## Summary of net spin moment per atom and formation energy in crystals of four elements

Using SIESTA with PBE, we computed the net spin moment per atom and formation energy of 8 crystals of four elements. The table summarizes the results.

| crystal | net moment per atom (μB) | formation energy (eV/atom) |
|---|---|---|
| Cs2Mn3SeN2 (P6/mmm) | 1.72 | -0.05 |
| Fe2CoNi4Pd (C2/m) | 1.31 | -0.04 |
| Cr4CdFeS8 (F-43m) | 1.14 | -0.72 |
| Mn2HgIr4Ge (R-3m) | 1.02 | -0.14 |
| MnSnSb2O8 (C2/m) | 0.39 | -1.15 |
| Ba2FeSnO6 (P4/mmm) | 0.37 | -2.08 |
| MnCo4W3P4 (Pm) | 0.33 | -0.46 |
| NaLaRu2O6 (P4/mmm) | 0.10 | -1.82 |

Looking across the table, net spin moment per atom and formation energy mostly move together, a larger net spin moment per atom usually meaning a higher formation energy. MnSnSb2O8 runs against this trend: its net spin moment per atom is larger than that of MnCo4W3P4 (0.39 μB against 0.33 μB), yet its formation energy, at -1.15 eV/atom, is lower than the -0.46 eV/atom of MnCo4W3P4. In this set, the formation energy is highest for Fe2CoNi4Pd (-0.04 eV/atom) and lowest for Ba2FeSnO6 (-2.08 eV/atom).